Worked example: band gap, density and mean nearest-neighbour distance of crystals of space group I-42m

Here we look at 13 crystals of space group I-42m. Their band gap, density and mean nearest-neighbour distance were calculated with LDA, using GPAW, and are collected in the table. Keep in mind that the mean atomic mass needs no calculation of this kind, since the formula alone fixes it.

```
crystal       band gap (eV)  mean atomic mass (u)  density (g/cm³)  mean nearest-neighbour distance (Å)
KLaZr2O6               3.82                 45.64             5.74                                2.166
LaYGa2O6               3.65                 46.33             6.91                                2.039
Be2SiSnN4              2.85                 27.61             4.89                                1.791
TiSn3O8                2.23                 44.33             6.95                                1.947
CaTi2PbO6              1.76                 43.90             6.47                                2.049
Al3InP4                1.52                 39.96             3.15                                2.371
AlGa3P4                1.47                 45.01             3.72                                2.351
Al4GeSb2Se             0.69                 62.88             4.06                                2.504
NiSi3P4                0.26                 33.36             3.26                                2.176
AlAgHg2Se4             0.00                106.49             6.91                                2.475
Ga4Fe2WMoGe4           0.00                 80.07             8.74                                2.496
Ga4GeSb2Se             0.00                 84.25             5.51                                2.492
In4GeSb2Se             0.00                106.80             5.77                                2.653
```

Averaged over the 4 crystals that contain oxygen, the band gap is 2.86 eV, against 0.75 eV for the remaining crystals. If we order the crystals by band gap, the mean nearest-neighbour distance mostly falls along the list. A case that runs against it is KLaZr2O6, whose band gap of 3.82 eV exceeds the 2.23 eV of TiSn3O8, while its mean nearest-neighbour distance of 2.166 Å is larger than the value for TiSn3O8, 1.947 Å.